This table reports calculated mean nearest-neighbour distance and work function for 6 films with (110) faces that contain sulfur. The calculations were made with LDA in CP2K 2026.2.

\begin{tabular}{lrrrr}
\hline
crystal & crystal structure & film & mean nearest-neighbour distance (Å) & work function (eV) \\
\hline
PbS(110) & rock salt & 10.4 Å & 2.7916 & 4.4 \\
Sc3Pb2S5(110) & – & 9 Å, Pb at the surface & 2.5785 & 3.4 \\
Cd2SeS(110) & P4/mmm & 8.3 Å & 2.6867 & 5.3 \\
La2Sc3S5(110) & – & 9 Å, La at the surface & 2.5600 & 2.6 \\
ScS(110) & – & 9 Å, Sc at the surface & 2.4921 & 3.3 \\
Sc3In2S5(110) & – & 9 Å, In at the surface & 2.5578 & 3.9 \\
\hline
\end{tabular}

The table shows a general trend of larger work functions in crystals with larger mean nearest-neighbour distances. The tendency does not hold for PbS(110) and Cd2SeS(110). The mean nearest-neighbour distance is 2.7916 Å for PbS(110) and 2.6867 Å for Cd2SeS(110), so it is larger for PbS(110), whereas the work function of PbS(110) (4.4 eV) is smaller than that of Cd2SeS(110) (5.3 eV). Of the crystals in the table, PbS(110) has the largest mean nearest-neighbour distance (2.7916 Å) and ScS(110) the smallest (2.4921 Å).